The table below has 18 films with (001) faces that contain iron in it. The columns are work function, surface energy and maximum atomic spin moment. None of it is measured. It all comes from PBE runs in GPAW 26.7.0.

| crystal | crystal structure | film | work function (eV) | surface energy (J/m²) | max. spin moment of an atom (μB) |
|---|---|---|---|---|---|
| MnFeO2(001) | I4_1/amd | 4.5 Å | 3.494 | 0.38 | 4.1 |
| MnFe2CoNi2(001) | P2/m | 6.1 Å | 4.774 | 1.87 | 3.1 |
| Fe2CoRh(001) | Cmcm | 6.2 Å | 4.805 | 2.04 | 3.0 |
| Fe2CoNi(001) | Cmcm | 4.1 Å | 4.762 | 1.98 | 2.9 |
| Fe(001) | bcc | 15.6 Å | 3.889 | 2.53 | 2.9 |
| Sr2FeO4(001) | I4/mmm | 18.7 Å | 2.448 | 0.50 | 2.8 |
| FeNi(001) | P2/m | 14.4 Å | 4.886 | 2.00 | 2.8 |
| MnFe2Co2(001) | C2/m | 13.6 Å | 4.281 | 2.55 | 2.8 |
| Fe2Ni3(001) | Immm | 19.0 Å | 4.463 | 2.35 | 2.7 |
| FeCo4(001) | Immm | 6.3 Å | 4.497 | 2.42 | 2.7 |
| Fe2CuAuBi2(001) | P-4m2 | 15.2 Å | 3.857 | 0.45 | 2.7 |
| Fe3Ni2(001) | Immm | 6.7 Å | 4.467 | 2.18 | 2.6 |
| Fe4B3(001) | C2/c | 11.2 Å | 4.485 | 3.31 | 2.3 |
| FeGe(001) | P2_13 | 4.7 Å | 4.438 | 1.08 | 2.2 |
| Fe2SiGe(001) | P2_1 | 9.2 Å | 4.527 | 1.79 | 2.1 |
| FeB(001) | Cmcm | 10.3 Å | 4.957 | 3.02 | 1.8 |
| Fe2MoB4(001) | Immm | 12.6 Å | 4.455 | 2.34 | 1.7 |
| CeFeNiSi(001) | Cmcm | 4.0 Å | 3.845 | 1.54 | 0.6 |

For the maximum atomic spin moment, the two ends are MnFeO2(001) at 4.1 μB and CeFeNiSi(001) at 0.6 μB. Compare the surface energy with the maximum atomic spin moment. There's no clear pattern in this table.